Below are 12 sulfur-doped crystals with their substitution energy, distance to the site's neighbours, density of states near the Fermi level and change in volume per atom. The values come from PBEsol calculations in the unnamed plane-wave code.

| crystal | crystal structure | defect | substitution energy (eV) | mean distance to neighbours (Å) | DOS within 0.4 eV of the Fermi level (states/eV per atom) | change in volume (%) |
|---|---|---|---|---|---|---|
| Ta2F | Fmmm | S-doped, cell of 36 atoms | 1.7 | 2.268 | 0.7 | 1.1 |
| Ag4TeSe5 | I4/m | S-doped, cell of 30 atoms | 0.1 | 2.695 | 0.4 | -0.6 |
| HfB2 | P6/mmm | S-doped, cell of 54 atoms | 4.7 | 1.977 | 0.2 | 1.1 |
| Ga4Sb3As | P-43m | S-doped, cell of 32 atoms | 0.2 | 2.517 | 0.1 | 0.4 |
| Ti4C3N | R-3m | S-doped, cell of 32 atoms | 2.2 | 2.310 | 0.2 | 3.4 |
| GaBi | zinc blende | S-doped, cell of 32 atoms | -0.4 | 2.519 | 0.2 | -1.6 |
| AuSnSb | P2_13 | S-doped, cell of 24 atoms | -0.1 | 2.647 | 0.4 | -1.3 |
| ThBaTe4 | C2/m | S-doped, cell of 36 atoms | -0.2 | 2.519 | 0.2 | -1.0 |
| HfP | P6_3/mmc | S-doped, cell of 32 atoms | -0.1 | 2.536 | 0.3 | -0.3 |
| Ti3Se4 | P6_3/m | S-doped, cell of 28 atoms | -0.4 | 2.438 | 0.6 | -0.7 |
| Ti2AlC | P6_3/mmc | S-doped, cell of 32 atoms | -0.2 | 2.249 | 0.4 | 2.0 |
| ZrNbN2 | P-6m2 | S-doped, cell of 36 atoms | 2.7 | 2.378 | 0.4 | 2.6 |

On the whole, the change in volume per atom is smaller where the distance to the site's neighbours is larger. Compare S-doped Ag4TeSe5 with S-doped GaBi: the distance to the site's neighbours is 2.695 Å and 2.519 Å respectively, so S-doped Ag4TeSe5 has the larger distance to the site's neighbours, yet its change in volume per atom is larger (-0.6 % against -1.6 %).

The largest change in volume per atom belongs to S-doped Ti4C3N (3.4 %) and the smallest to S-doped GaBi (-1.6 %). Averaged over the 3 crystals that contain titanium, the change in volume per atom is 1.6 %, against 0.0 % for the rest. All defects are taken as neutral, with energies referred to the pure elements for the atoms exchanged.